Crystals of space group I-42d that contain arsenic: calculated density and lattice parameter a

We calculated the density and lattice parameter a of 10 crystals of space group I-42d that contain arsenic with PET-OMat-S+D3(BJ), using UPET, and collect the results in the table below. The mean atomic mass listed in the table is not a calculated quantity but follows directly from the chemical formula.

| crystal | density (g/cm³) | mean atomic mass (u) | a (Å) |
|---|---|---|---|
| ZnSiAs2 | 4.72 | 61 | 5.60 |
| GaAlAs2 | 4.48 | 62 | 5.67 |
| ZnSnAs2 | 5.48 | 83 | 5.85 |
| MgSiAs2 | 3.62 | 51 | 5.89 |
| CdSiAs2 | 5.06 | 73 | 5.91 |
| MgGeAs2 | 4.17 | 62 | 5.95 |
| In2AsP | 5.16 | 84 | 6.01 |
| MgSnAs2 | 4.43 | 73 | 6.07 |
| CdSnAs2 | 5.57 | 95 | 6.15 |
| CdPbAs2 | 6.52 | 117 | 6.19 |

- A larger lattice parameter a is, for most of the crystals, accompanied by a higher mean atomic mass.
- For MgGeAs2 and ZnSnAs2 the trend is reversed: MgGeAs2 has the larger lattice parameter a of the two (5.95 Å against 5.85 Å), while its mean atomic mass is lower (62 u against 83 u).
- Of all entries, the lattice parameter a is largest for CdPbAs2, at 6.19 Å, and smallest for ZnSiAs2, at 5.60 Å.
- For the 3 crystals that contain cadmium, we obtain a mean lattice parameter a of 6.08 Å, while the rest average 5.86 Å.